The following table gives 10 crystals of space group R-3m together with their minimum direct gaps, as obtained from SCAN calculations run in VASP. Keep in mind that a different method, PBE, was used to relax the crystal structures before these calculations were done. The mean atomic mass in the table is not a calculated result. It follows directly from the chemical formula.

| crystal | minimum direct gap (eV) | mean atomic mass (u) |
|---|---|---|
| Sc4AlN5 | 1.74 | 27.7 |
| ZnPb3S4 | 0.78 | 101.9 |
| Pb2TeSe | 0.81 | 155.2 |
| Pb2SeS | 0.68 | 131.4 |
| HfSiO4 | 4.32 | 45.1 |
| Cs4NbTlBr12 | 0.82 | 99.3 |
| LiBiO2 | 1.66 | 62.0 |
| ZrSiO4 | 4.32 | 30.6 |
| TiSiO4 | 3.63 | 23.3 |
| ScGaN2 | 3.16 | 35.7 |

It helps to split the table in two. Of the crystals, 3 contain silicon, and their mean minimum direct gap is 4.09 eV, whereas the other crystals have a mean of 1.38 eV. The minimum direct gap runs against the mean atomic mass here. In most pairs of crystals, the one with the higher mean atomic mass has the smaller minimum direct gap. HfSiO4 and Sc4AlN5 are an example that does not fit. Although the mean atomic mass of HfSiO4 is higher (45.1 u, versus 27.7 u for Sc4AlN5), its minimum direct gap is larger (4.32 eV, versus 1.74 eV).